This table gives 9 crystals of space group P1 with their effective electron mass, effective hole mass and band gap, calculated in VASP 6.6.1 with r2SCAN. The input structures are PBE relaxed structures.

```
crystal,electron mass (mₑ),hole mass (mₑ),band gap (eV)
ScInSiGeO7,0.44,2.17,3.75
LaYTa2O8,1.26,2.07,3.37
Li3TaTe4O12,1.43,2.55,3.41
LuGaAg2O4,0.41,1.92,1.52
Zn4TeSeS2,0.15,0.31,1.28
Al10GaBN12,0.33,0.71,4.23
HfSi4PbN8,0.45,1.21,1.17
ScAlGaBP4,0.41,0.77,1.09
Zn4SiGeSn2N8,0.16,0.49,1.50
```

The largest effective electron mass belongs to Li3TaTe4O12 (1.43 mₑ), the smallest effective electron mass to Zn4TeSeS2 (0.15 mₑ). Crystals with a larger effective hole mass mostly have a larger effective electron mass, with some exceptions. Compare ScInSiGeO7 and LaYTa2O8. ScInSiGeO7 has a larger effective hole mass (2.17 mₑ vs 2.07 mₑ), but its effective electron mass is smaller: 0.44 mₑ vs 1.26 mₑ.